### Table of mean nearest-neighbour distance and formation energy for crystals of space group Cm

For 17 crystals of space group Cm, the mean nearest-neighbour distance and formation energy were calculated with r2SCAN, using VASP, and are given below.

| crystal | mean nearest-neighbour distance (Å) | formation energy (eV/atom) |
|---|---|---|
| AlB3As2N2 | 1.78 | -0.2640 |
| Al4B2O | 1.87 | -0.3911 |
| Sc2HfGeO7 | 1.88 | -3.2780 |
| ScAl2GaIn2N6 | 1.97 | -0.9635 |
| HfTi5C3N3 | 2.12 | -1.5398 |
| ScAl2B5As8 | 2.18 | -0.0482 |
| InB4Sb5 | 2.34 | 0.3605 |
| Al6AsP5 | 2.37 | -0.7254 |
| Al6Sb3AsP2 | 2.46 | -0.4301 |
| WMoSb2P2 | 2.49 | -0.0663 |
| Zn3Hg5Se4S4 | 2.49 | -0.4331 |
| Ga3InSbAs3 | 2.50 | -0.3645 |
| Al3In2SbAs4 | 2.52 | -0.4543 |
| AlIn5As3P3 | 2.53 | -0.4103 |
| Nb4AsP3 | 2.55 | -1.0231 |
| Al3CuAg | 2.64 | -0.0283 |
| CdPb3Te2Se2 | 3.02 | -0.5574 |

In this set of crystals, the mean nearest-neighbour distance gave no clear indication of the formation energy. Al4B2O and Sc2HfGeO7 had nearly the same mean nearest-neighbour distance, 1.87 Å and 1.88 Å, but clearly different formation energies, -0.3911 eV/atom and -3.2780 eV/atom. The largest mean nearest-neighbour distance in the table, 3.02 Å, was found for CdPb3Te2Se2. The smallest, 1.78 Å, was found for AlB3As2N2.